**Exercise: Fermi velocity, formation energy and density of states near the Fermi level for a set of crystals with the Heusler structure that contain platinum**

Consider the following 11 crystals with the Heusler structure that contain platinum. Their Fermi velocity, formation energy and density of states near the Fermi level were calculated using Quantum ESPRESSO 7.5 at the PBEsol level, and the results are given in the table. The mean atomic mass is not a result of the calculations. It follows directly from the chemical formula.

\begin{tabular}{lrrrr}
\hline
crystal & mean atomic mass (u) & mean Fermi velocity (×10⁵ m/s) & formation energy (eV/atom) & DOS within 0.2 eV of the Fermi level (states/eV per atom) \\
\hline
LiAl2Pt & 64 & 10.04 & -0.828 & 0.2 \\
LiPt2Sn & 129 & 7.87 & -0.579 & 0.4 \\
YPt2Sn & 149 & 7.38 & -0.889 & 0.5 \\
CuPt2Pb & 165 & 6.98 & 0.054 & 0.5 \\
MnPt2Sb & 142 & 5.63 & -0.157 & 0.6 \\
TaGaPt2 & 160 & 5.20 & -0.452 & 0.6 \\
NbPtRu2 & 123 & 3.23 & 0.009 & 1.3 \\
TaPtRu2 & 145 & 3.04 & -0.047 & 1.3 \\
CuAgPt2 & 140 & 3.01 & 0.118 & 1.0 \\
TiCu2Pt & 93 & 2.92 & -0.347 & 1.1 \\
FeCoPt2 & 126 & 2.42 & 0.037 & 1.5 \\
\hline
\end{tabular}

The density of states near the Fermi level and the Fermi velocity broadly move in opposite directions: the crystals with a higher density of states near the Fermi level are, for the most part, those with a lower Fermi velocity. Compare NbPtRu2 with CuAgPt2. The density of states near the Fermi level of NbPtRu2 is higher (1.3 states/eV per atom against 1.0 states/eV per atom), while its Fermi velocity is higher (3.23 ×10⁵ m/s against 3.01 ×10⁵ m/s). Of all the crystals listed, LiAl2Pt has the highest Fermi velocity (10.04 ×10⁵ m/s) and FeCoPt2 the lowest (2.42 ×10⁵ m/s).